Outward shift of the neighbours and maximum shift of a host atom of point defects in crystals that contain niobium: calculated values

For 9 point defects in crystals that contain niobium, the outward shift of the neighbours and maximum shift of a host atom were calculated with LDA, using VASP. The results are collected in the following table.

```
crystal,crystal structure,defect,mean outward shift of neighbours (Å),max. shift of a host atom (Å)
Li2TaNbO6,R3,"Li-on-Nb antisite, cell of 40 atoms",0.088,0.2
NbAlPb2O6,P4/mmm,"Pb-on-Al antisite, cell of 40 atoms",0.137,0.2
HfNbN2,P-3m1,"Nb vacancy, cell of 31 atoms",0.073,0.1
NbAlCo6,P4/mmm,"Al vacancy, cell of 31 atoms",-0.072,0.1
TiNb2Al9,C2/m,"Al vacancy (site 4 of 4), cell of 23 atoms",-0.021,0.1
TiNbO4,P-42_1m,"Ti-on-Nb antisite, cell of 24 atoms",-0.020,0.1
NbAlRu2,P4/mmm,"Al vacancy, cell of 31 atoms",0.013,0.1
TaNbRu6,P4/mmm,"Ru-on-Ta antisite, cell of 32 atoms",-0.056,0.1
TaNbVN3,P3m1,"V-on-Ta antisite, cell of 24 atoms",-0.035,0.0
```

The largest outward shift of the neighbours in the table was that of the Pb-on-Al antisite in NbAlPb2O6, 0.137 Å, and the smallest was that of the Al vacancy in NbAlCo6, −0.072 Å. Crystals with a larger maximum shift of a host atom tended to have a larger outward shift of the neighbours as well.

This did not hold for the Al vacancy in NbAlCo6 and the V-on-Ta antisite in TaNbVN3. The maximum shift of a host atom of the Al vacancy in NbAlCo6 was larger (0.1 Å against 0.0 Å), while its outward shift of the neighbours was smaller (−0.072 Å against −0.035 Å). The mean outward shift of the neighbours was 0.068 Å for the 3 crystals that contain oxygen and −0.016 Å for the others.